Table of net spin moment per atom, formation energy, mean nearest-neighbour distance and density for crystals of four elements

Here we collect the net spin moment per atom, formation energy, mean nearest-neighbour distance and density of 10 crystals of four elements. The values come from calculations with PBE, run in the unnamed code.

| crystal | net moment per atom (μB) | formation energy (eV/atom) | mean nearest-neighbour distance (Å) | density (g/cm³) |
|---|---|---|---|---|
| TiVMn2O6 (R3) | 0.10 | -2.1909 | 1.928 | 4.8 |
| Ca2TiRuO6 (P4/mmm) | 0.07 | -2.3931 | 2.087 | 4.6 |
| KMnP2S7 (C2) | 0.36 | -0.5171 | 2.195 | 2.3 |
| CrTl2Pb2O6 (I4/mmm) | 0.12 | -1.0187 | 2.238 | 9.5 |
| LaY2TiO6 (P3m1) | 0.10 | -3.1569 | 2.241 | 5.7 |
| LaMn2Ir2As12 (C2/m) | 0.06 | -0.4563 | 2.448 | 8.2 |
| Na3LiFe4Se8 (P1) | 0.00 | -0.5731 | 2.464 | 3.7 |
| In6CoCu2Pd3 (P2/m) | 0.04 | -0.2438 | 2.701 | 8.3 |
| Hf2Ta3CrSb2 (Pm) | 0.13 | -0.0295 | 2.714 | 13.1 |
| Mn2Rh2Bi3Sb (Pm) | 0.00 | -0.0680 | 2.728 | 10.0 |

The formation energy tends to follow the mean nearest-neighbour distance. When the mean nearest-neighbour distance is larger, the formation energy is mostly higher. LaY2TiO6 and TiVMn2O6 break the pattern. The mean nearest-neighbour distance is 2.241 Å for LaY2TiO6 and 1.928 Å for TiVMn2O6. The formation energy is -3.1569 eV/atom for LaY2TiO6 and -2.1909 eV/atom for TiVMn2O6, so that of LaY2TiO6 is lower. Crystals that contain titanium number 3. On average their formation energy is -2.5803 eV/atom, against -0.4152 eV/atom for the others.